# Worked example with sheets that contain sulfur and their mean nearest-neighbour distance, layer spacing, energy above the bulk and net spin moment per atom

Each row of the table below is one of 9 sheets that contain sulfur. The columns give the mean nearest-neighbour distance, layer spacing, energy above the bulk and net spin moment per atom, which we calculated with rVV10 in the unnamed code.

```
crystal	form	mean nearest-neighbour distance (Å)	layer spacing (Å)	energy above the bulk (J/m²)	net moment per atom (μB)
VPtSnS6	2 layers	2.4282	5.56	0.4	0.1
NiPS4	2 layers	2.1068	5.94	0.4	0.2
CrCoS2Br2	2 layers	2.3798	7.90	0.4	0.5
CoC2S2N2	3 layers	1.4102	5.72	0.3	0.1
Fe2P2Se3S3	2 layers	2.2065	6.55	0.4	0.8
VSnS4	2 layers	2.4131	5.64	0.4	0.1
CrSBr	2 layers	2.4513	7.97	0.3	1.0
MnPS3	2 layers	2.1720	6.49	0.3	1.0
PtMoSeS3	3 layers	2.4271	6.29	0.4	0.0
```

The layer spacing and the net spin moment per atom tended to move together. Crystals whose layer spacing was larger mostly had a net spin moment per atom that was larger. Not all crystals followed this. Compared with MnPS3, CrCoS2Br2 had a larger layer spacing, 7.90 Å against 6.49 Å, and still a smaller net spin moment per atom, 0.5 μB against 1.0 μB. The 3 crystals that contain phosphorus had a mean net spin moment per atom of 0.7 μB. For the other crystals the mean was 0.3 μB.